UPET 0.3.1 was used with PET-OMat-S to calculate the maximum zone-centre phonon frequency without LO shift, formation energy, minimum optical phonon frequency and density of 16 crystals of four elements. The table gives the results.

| crystal | structure | max. phonon at Γ, no LO shift (cm⁻¹) | formation energy (eV/atom) | min. optical phonon at Γ (cm⁻¹) | density (g/cm³) |
|---|---|---|---|---|---|
| InCuAuBi | P3m1 | 185.6 | -0.0490 | 69.1 | 10.7 |
| NbCo2ReP2 | Pmn2_1 | 433.1 | -0.6230 | 102.2 | 10.3 |
| ZrIrMo2Si4 | Pm | 448.8 | -0.4055 | 85.6 | 8.1 |
| Li2ScVRh4 | R-3m | 432.6 | -0.4924 | 98.3 | 7.8 |
| Al4NiCu2Ru | Pmmm | 399.2 | -0.4731 | 107.6 | 6.3 |
| GaGeBiSe4 | I-4m2 | 169.7 | -0.1911 | -118.7 | 6.2 |
| AlBBiAs | R3m | 579.2 | 0.1943 | 65.9 | 5.9 |
| KEuNi2As2 | P-3m1 | 249.1 | -0.5678 | 65.3 | 5.7 |
| Ti4ZnGeC2 | P-6m2 | 635.5 | -0.7179 | 85.6 | 5.4 |
| ZnInAsTe | R3m | 213.2 | -0.3460 | 40.5 | 5.4 |
| In4SbAs2P | Pmm2 | 284.9 | -0.1875 | 41.7 | 5.2 |
| TiGa2InSb4 | Pmm2 | 236.1 | -0.0175 | 26.3 | 5.1 |
| In4SbAsP2 | Pmm2 | 287.3 | -0.1737 | 44.5 | 5.0 |
| Ti4ZnSiC2 | P-6m2 | 632.5 | -0.7082 | 90.2 | 4.8 |
| Cu3Ag2BrCl4 | R3m | 250.1 | -0.5010 | 18.0 | 4.6 |
| Al2In5As3P4 | R3m | 366.8 | -0.2867 | 28.2 | 4.5 |

Ti4ZnGeC2 has the highest maximum zone-centre phonon frequency without LO shift in the table, at 635.5 cm⁻¹. GaGeBiSe4 has the lowest, at 169.7 cm⁻¹. In most pairs of crystals, the one with the higher maximum zone-centre phonon frequency without LO shift also has the higher minimum optical phonon frequency. Check Al2In5As3P4 and InCuAuBi for yourself. Al2In5As3P4 has the higher maximum zone-centre phonon frequency without LO shift (366.8 cm⁻¹, against 185.6 cm⁻¹ for InCuAuBi), yet its minimum optical phonon frequency (28.2 cm⁻¹) is lower than that of InCuAuBi (69.1 cm⁻¹). Split the table in two. The 3 crystals that contain titanium average 501.4 cm⁻¹ in maximum zone-centre phonon frequency without LO shift. The others average 330.7 cm⁻¹. A negative entry in the phonon table marks an imaginary frequency. Such a mode means the structure is unstable in this form.